Table: density of states near the Fermi level and lattice parameter b, crystals of space group P2 that contain silicon

Calculated density of states near the Fermi level and lattice parameter b for 8 crystals of space group P2 that contain silicon (PBE, CP2K 2026.2).

| crystal | DOS within 0.2 eV of the Fermi level (states/eV per atom) | b (Å) |
|---|---|---|
| TaVMoSi6 | 0.395 | 6.483 |
| ZrVMoSi6 | 0.369 | 6.540 |
| ZrTaWSi6 | 0.312 | 6.624 |
| ZrTaMoSi6 | 0.309 | 6.631 |
| ZrTaVSi6 | 0.271 | 6.618 |
| ZrTiMoSi6 | 0.270 | 6.623 |
| ZrHfMoSi6 | 0.246 | 6.705 |
| ZrTaNbSi6 | 0.225 | 6.704 |

The density of states near the Fermi level broadly runs against the lattice parameter b: a larger lattice parameter b usually comes with a lower density of states near the Fermi level. The trend fails for ZrTaWSi6 and ZrTaVSi6. Although the lattice parameter b of ZrTaWSi6 is larger (6.624 Å, against 6.618 Å), its density of states near the Fermi level is higher, at 0.312 states/eV per atom against 0.271 states/eV per atom. Taking only the 3 crystals that contain vanadium gives a mean density of states near the Fermi level of 0.345 states/eV per atom. All other entries give 0.272 states/eV per atom.